Using GPAW at the PBEsol level, I obtained the band gap, longitudinal speed of sound, minimum optical phonon frequency and shear modulus of 9 crystals of space group Amm2, as listed below.

```
crystal,band gap (eV),longitudinal speed of sound (km/s),min. optical phonon at Γ (cm⁻¹),shear modulus (GPa)
Al4As3P,1.186,6.205,70.42,41
TaNbB2,0.000,7.307,203.90,222
B4BiP3,0.000,7.403,98.85,114
Al4SbAs3,0.731,5.442,52.45,36
YVPb2O6,2.283,3.680,47.62,21
Al3InSb2As2,0.305,4.665,35.73,30
In2IBr,0.654,2.478,13.01,10
Al3BSb2As2,0.000,5.200,41.45,38
TiTaGe2,0.000,4.821,95.44,49
```

Crystals with a higher shear modulus mostly have a higher longitudinal speed of sound as well. I note an exception in TiTaGe2 and Al4SbAs3: TiTaGe2 has the higher shear modulus (49 GPa, against 36 GPa for Al4SbAs3), while its longitudinal speed of sound of 4.821 km/s is lower than the 5.442 km/s of Al4SbAs3.